Computed maximum shift of a host atom, outward shift of the neighbours and defect formation energy for hafnium vacancies in crystals that contain nitrogen

What follows are the calculated maximum shift of a host atom, outward shift of the neighbours and defect formation energy of 11 hafnium vacancies in crystals that contain nitrogen. The method was PET-OMat-S, and the program was UPET 0.3.1.

```
crystal     crystal structure                                              defect  max. shift of a host atom (Å)  mean outward shift of neighbours (Å)  defect formation energy (eV)
HfN                 rock salt                        Hf vacancy, cell of 31 atoms                           0.05                                  0.05                         2.009
Hf2TaNbN4                P3m1          Hf vacancy (site 2 of 2), cell of 31 atoms                           0.06                                  0.06                         2.395
Hf3TaNb2N6               P3m1          Hf vacancy (site 3 of 3), cell of 47 atoms                           0.07                                  0.06                         2.664
Hf3Si3N8                   R3                        Hf vacancy, cell of 27 atoms                           0.31                                  0.07                        10.899
HfMoN2                  P-6m2                        Hf vacancy, cell of 35 atoms                           0.08                                  0.07                        -0.031
Hf4CN3                  Pm-3m  Hf vacancy (next to 2 C and 4 N), cell of 31 atoms                           0.07                                  0.07                         3.547
Hf2TiCN2                P-3m1                        Hf vacancy, cell of 23 atoms                           0.12                                  0.08                         5.219
HfNbCrN3                 P3m1                        Hf vacancy, cell of 23 atoms                           0.13                                  0.11                         2.411
ZrHfCN                    R3m                        Hf vacancy, cell of 27 atoms                           0.14                                  0.13                         5.260
HfIN                        –                 Hf vacancy, sheet, cell of 23 atoms                           0.29                                  0.17                         8.716
SrHfN2                   R-3m                        Hf vacancy, cell of 27 atoms                           0.31                                  0.30                        10.754
```

In most cases, the crystals with the higher defect formation energy also show the larger maximum shift of a host atom. The tendency does not hold for the Hf vacancy in Hf2TaNbN4 and the Hf vacancy in HfMoN2. Of the two, the Hf vacancy in Hf2TaNbN4 has the higher defect formation energy, at 2.395 eV compared with -0.031 eV. But its maximum shift of a host atom of 0.06 Å is smaller than the 0.08 Å of the Hf vacancy in HfMoN2. The Hf vacancy in Hf4CN3 and the Hf vacancy in HfNbCrN3 also go against the trend. The Hf vacancy in Hf4CN3 has the higher defect formation energy, at 3.547 eV against 2.411 eV. Yet its maximum shift of a host atom of 0.07 Å is smaller than the 0.13 Å of the Hf vacancy in HfNbCrN3.

The defects carry no charge. Their energies refer to atoms exchanged with the pure elements.